Band gap, surface energy, ionisation energy and electron affinity calculated for films with (010) faces that contain oxygen

Using the unnamed code with r2SCAN, we calculated the band gap, surface energy, ionisation energy and electron affinity of 10 films with (010) faces that contain oxygen. The table summarizes the values.

| crystal | crystal structure | film | band gap (eV) | surface energy (J/m²) | ionisation energy (eV) | electron affinity (eV) |
|---|---|---|---|---|---|---|
| ScTaO4(010) | P2/c | 11.3 Å | 4.524 | 1.044 | 7.3 | 2.770 |
| LaTaO4(010) | C2/c | 11.4 Å | 4.493 | 1.157 | 7.1 | 2.633 |
| MgWO4(010) | P2/c | 5.8 Å | 4.427 | 0.639 | 7.5 | 3.028 |
| TiO2(010) | Pbca | 4.6 Å | 3.814 | 0.901 | 8.4 | 4.608 |
| CaO2(010) | C2/c | 3.5 Å | 3.476 | 1.074 | 5.5 | 1.997 |
| TiZnO3(010) | Pna2_1 | 5.1 Å | 3.417 | 1.220 | 6.8 | 3.410 |
| La3LuO6(010) | Cm | 7.7 Å | 3.235 | 1.036 | 4.2 | 0.986 |
| NbGaO4(010) | P2/c | 11.1 Å | 3.168 | 1.231 | 7.7 | 4.530 |
| NbVO5(010) | Cm | 3.7 Å | 2.634 | 0.577 | 7.1 | 4.513 |
| Ta2O5(010) | Pmmn | 19.7 Å | 1.543 | 0.824 | 5.9 | 4.331 |

In most cases, a larger electron affinity goes together with a higher ionisation energy. Comparing Ta2O5(010) with ScTaO4(010) shows an exception. The electron affinity of Ta2O5(010) is larger (4.331 eV against 2.770 eV), while its ionisation energy is lower (5.9 eV against 7.3 eV).

Another exception is NbVO5(010) compared with MgWO4(010). The electron affinity of NbVO5(010) is larger, at 4.513 eV versus 3.028 eV, but its ionisation energy (7.1 eV) is lower than that of MgWO4(010) (7.5 eV). At the upper end of the electron affinity values is TiO2(010), with 4.608 eV. At the lower end is La3LuO6(010), with 0.986 eV.